**Crystals of space group P6_3/mmc: maximum zone-centre phonon frequency without LO shift, elastic constant C12 and minimum optical phonon frequency**

The table below lists the maximum zone-centre phonon frequency without LO shift, elastic constant C12 and minimum optical phonon frequency of 13 crystals of space group P6_3/mmc, calculated with PBEsol in VASP.

| crystal | max. phonon at Γ, no LO shift (cm⁻¹) | C12 (GPa) | min. optical phonon at Γ (cm⁻¹) |
|---|---|---|---|
| ScInSe3 | 311 | 74.50 | 28.0 |
| Mg | 254 | 25.97 | 88.5 |
| Cs2S | 154 | 26.88 | 18.1 |
| ScAl3C3 | 786 | 109.31 | 69.8 |
| ScAgO2 | 671 | 69.27 | 42.4 |
| BaIn2P2 | 263 | 30.31 | 32.5 |
| BaAuP | 214 | 43.73 | 56.6 |
| SrAl2Bi2 | 382 | 28.55 | 27.7 |
| SrAgP | 251 | 49.64 | 79.1 |
| SrInSn | 164 | 34.45 | 34.8 |
| Zr2RuB | 518 | 137.57 | 69.3 |
| Li2MgCd | 381 | 38.17 | -41.9 |
| Au | 148 | 167.34 | 29.0 |

No clear link between the maximum zone-centre phonon frequency without LO shift and the elastic constant C12 shows up in these results. The elastic constant C12 ranges from 25.97 GPa for Mg up to 167.34 GPa for Au. Keep in mind that the table lists imaginary frequencies as negative values, and that a structure with an imaginary frequency is not stable in this form.